# Table of maximum atomic spin moment, surface energy and density of states near the Fermi level for films with (10-10) faces

Consider 14 films with (10-10) faces. For each of them, maximum atomic spin moment, surface energy and density of states near the Fermi level were calculated with PBEsol, using VASP, and the results are collected in the table.

```json
[
  {"crystal": "MnPdTe2(10-10)", "crystal structure": "P-3m1", "film": "10.7 Å", "max. spin moment of an atom (μB)": 3.727, "surface energy (J/m²)": 0.550, "DOS within 0.2 eV of the Fermi level (states/eV per atom)": 0.54},
  {"crystal": "Mn3FeTe4(10-10)", "crystal structure": "P-3m1", "film": "10.6 Å", "max. spin moment of an atom (μB)": 3.696, "surface energy (J/m²)": 0.668, "DOS within 0.2 eV of the Fermi level (states/eV per atom)": 0.79},
  {"crystal": "CrPtTe4(10-10)", "crystal structure": "P-3m1", "film": "10.3 Å", "max. spin moment of an atom (μB)": 2.932, "surface energy (J/m²)": 0.781, "DOS within 0.2 eV of the Fermi level (states/eV per atom)": 0.55},
  {"crystal": "FeSe(10-10)", "crystal structure": "NiAs type", "film": "9.7 Å", "max. spin moment of an atom (μB)": 2.188, "surface energy (J/m²)": 0.806, "DOS within 0.2 eV of the Fermi level (states/eV per atom)": 1.12},
  {"crystal": "MnSb(10-10)", "crystal structure": "NiAs type", "film": "13.8 Å", "max. spin moment of an atom (μB)": 3.220, "surface energy (J/m²)": 1.045, "DOS within 0.2 eV of the Fermi level (states/eV per atom)": 0.68},
  {"crystal": "TiCrSb2(10-10)", "crystal structure": "P-3m1", "film": "10.5 Å", "max. spin moment of an atom (μB)": 2.868, "surface energy (J/m²)": 1.264, "DOS within 0.2 eV of the Fermi level (states/eV per atom)": 0.63},
  {"crystal": "CoAg(10-10)", "crystal structure": "R-3m", "film": "6.2 Å", "max. spin moment of an atom (μB)": 1.814, "surface energy (J/m²)": 1.266, "DOS within 0.2 eV of the Fermi level (states/eV per atom)": 1.14},
  {"crystal": "FeSn(10-10)", "crystal structure": "P6/mmm", "film": "12.0 Å", "max. spin moment of an atom (μB)": 2.131, "surface energy (J/m²)": 1.349, "DOS within 0.2 eV of the Fermi level (states/eV per atom)": 0.79},
  {"crystal": "NiPd(10-10)", "crystal structure": "P-3m1", "film": "4.6 Å", "max. spin moment of an atom (μB)": 0.820, "surface energy (J/m²)": 1.769, "DOS within 0.2 eV of the Fermi level (states/eV per atom)": 1.91},
  {"crystal": "Al2Co3Cu3(10-10)", "crystal structure": "R-3m", "film": "3.5 Å", "max. spin moment of an atom (μB)": 1.391, "surface energy (J/m²)": 2.140, "DOS within 0.2 eV of the Fermi level (states/eV per atom)": 0.77},
  {"crystal": "CoPt(10-10)", "crystal structure": "R-3m", "film": "4.6 Å", "max. spin moment of an atom (μB)": 2.006, "surface energy (J/m²)": 2.255, "DOS within 0.2 eV of the Fermi level (states/eV per atom)": 1.28},
  {"crystal": "Ni(10-10)", "crystal structure": "hcp", "film": "8.5 Å", "max. spin moment of an atom (μB)": 0.678, "surface energy (J/m²)": 2.331, "DOS within 0.2 eV of the Fermi level (states/eV per atom)": 1.81},
  {"crystal": "Co2Rh(10-10)", "crystal structure": "P-3m1", "film": "4.5 Å", "max. spin moment of an atom (μB)": 1.832, "surface energy (J/m²)": 2.451, "DOS within 0.2 eV of the Fermi level (states/eV per atom)": 1.47},
  {"crystal": "Co3IrRu2(10-10)", "crystal structure": "P-3m1", "film": "6.8 Å", "max. spin moment of an atom (μB)": 1.745, "surface energy (J/m²)": 2.862, "DOS within 0.2 eV of the Fermi level (states/eV per atom)": 1.40}
]
```

As a rule, though not without exceptions, a higher surface energy goes with a smaller maximum atomic spin moment in this table. Against the tendency, Co2Rh(10-10) combines a higher surface energy than NiPd(10-10) (2.451 J/m² against 1.769 J/m²) with a maximum atomic spin moment that is larger (1.832 μB against 0.820 μB). At the top of the range stands MnPdTe2(10-10), with a maximum atomic spin moment of 3.727 μB. At the bottom stands Ni(10-10), with 0.678 μB.